**Computed elastic constant C44, Debye temperature, lattice parameter a and elastic constant C12 of crystals of space group Pm-3m that contain carbon**

The table below lists elastic constant C44, Debye temperature, lattice parameter a and elastic constant C12 for 6 crystals of space group Pm-3m that contain carbon. These are calculated values, obtained with r2SCAN using the unnamed plane-wave code.

| crystal | C44 (GPa) | elastic Debye temperature (K) | a (Å) | C12 (GPa) |
|---|---|---|---|---|
| HfTa3C4 | 203.13 | 601.78 | 4.50 | 116.1 |
| Zr4C3N | 176.73 | 735.62 | 4.68 | 111.1 |
| GaCd3C | 13.63 | 172.12 | 4.61 | 58.2 |
| Mg3InC | 44.36 | 430.12 | 4.47 | 39.5 |
| Ti3AlC | 94.67 | 686.22 | 4.17 | 75.3 |
| Ti3CdC | 97.88 | 574.27 | 4.22 | 68.6 |

At the top end of the lattice parameter a column sits Zr4C3N with 4.68 Å. At the bottom end sits Ti3AlC with 4.17 Å. In this table there is no clear relation between the lattice parameter a and the elastic constant C12.